### Calculated defect formation energy, maximum gap near the Fermi level and maximum shift of a host atom of magnesium interstitials

Table entries give the defect formation energy, maximum gap near the Fermi level and maximum shift of a host atom for 9 magnesium interstitials. These values come from PBE calculations carried out in VASP.

| crystal | crystal structure | defect | defect formation energy (eV) | max. gap near the Fermi level (eV) | max. shift of a host atom (Å) |
|---|---|---|---|---|---|
| Mg2Cd3Te5 | R3m | Mg interstitial, cell of 31 atoms | 1.3 | 0.40 | 2.13 |
| MgZn2SeS2 | P3m1 | Mg interstitial, +1.5% biaxial strain in the (0001) plane, cell of 25 atoms | 1.5 | 0.65 | 2.50 |
| MgZn2O3 | P3m1 | Mg interstitial, +0.75% biaxial strain in the (0001) plane, cell of 25 atoms | 1.7 | 0.98 | 2.35 |
| MgZnSeS | P3m1 | Mg interstitial, cell of 37 atoms | 1.1 | 1.11 | 2.56 |
| MgZnSe2 | P3m1 | Mg interstitial, cell of 37 atoms | 2.3 | 1.43 | 0.23 |
| CaMgC4 | Cm | Mg interstitial, cell of 25 atoms | 1.6 | 1.57 | 0.92 |
| MgTe | wurtzite | Mg interstitial, cell of 37 atoms | 3.8 | 1.57 | 0.08 |
| MgO | Pm-3n | Mg interstitial, cell of 25 atoms | 2.1 | 1.61 | 0.01 |
| MgCl2 | P4_2/mnm | Mg interstitial, −1% biaxial strain in the (001) plane, cell of 25 atoms | 3.0 | 2.38 | 1.75 |

The maximum gap near the Fermi level and the defect formation energy tend to increase together. The tendency does not hold for the Mg interstitial in MgZnSeS and the Mg interstitial in MgZn2SeS2: the Mg interstitial in MgZnSeS has the larger maximum gap near the Fermi level, 1.11 eV against 0.65 eV, but a lower defect formation energy, 1.1 eV against 1.5 eV. The defect energies are for neutral defects. They refer to atoms exchanged with the pure elements.